# Table of shear modulus, lattice parameter a and density for crystals of space group I-42m that contain tellurium

The table lists shear modulus, lattice parameter a and density for 9 crystals of space group I-42m that contain tellurium, calculated with PET-OMat-S+D3(BJ) in UPET. The column for mean atomic mass is taken from the formula, not from the calculations.

```
crystal     shear modulus (GPa)  a (Å)  density (g/cm³)  mean atomic mass (u)
TlAgHg2Te4                12.52   6.54              7.3                 153.0
InAgHg2Te4                13.16   6.52              6.9                 141.8
Cu2HgGeTe4                17.86   6.16              6.7                 113.8
AlAgHg2Te4                13.88   6.44              6.7                 130.8
Zn2BeHgTe4                21.88   6.05              6.3                 106.3
MgCu2GeTe4                17.78   6.12              5.5                  91.8
Al2CuAgTe4                16.81   6.05              5.4                  92.0
Cd4TeSeS2                 13.67   6.10              5.3                  90.0
K2AlInTe4                 12.48   8.51              4.7                  91.3
```

Of all entries, Zn2BeHgTe4 has the highest shear modulus (21.88 GPa) and K2AlInTe4 the lowest shear modulus (12.48 GPa). There is a tendency for the shear modulus to be lower in crystals whose lattice parameter a is larger. Cu2HgGeTe4 and Al2CuAgTe4 go against this. The lattice parameter a is 6.16 Å for Cu2HgGeTe4 and 6.05 Å for Al2CuAgTe4, while the shear modulus is 17.86 GPa for Cu2HgGeTe4 and 16.81 GPa for Al2CuAgTe4, so Cu2HgGeTe4 has the higher shear modulus despite its larger lattice parameter a. Compare Zn2BeHgTe4 and Cd4TeSeS2. Their lattice parameters a are nearly equal (6.05 Å against 6.10 Å), yet the shear modulus of Zn2BeHgTe4 is 21.88 GPa and that of Cd4TeSeS2 is 13.67 GPa.

Keep in mind that these calculations say nothing about whether every crystal here can actually be made. Some exist only on paper.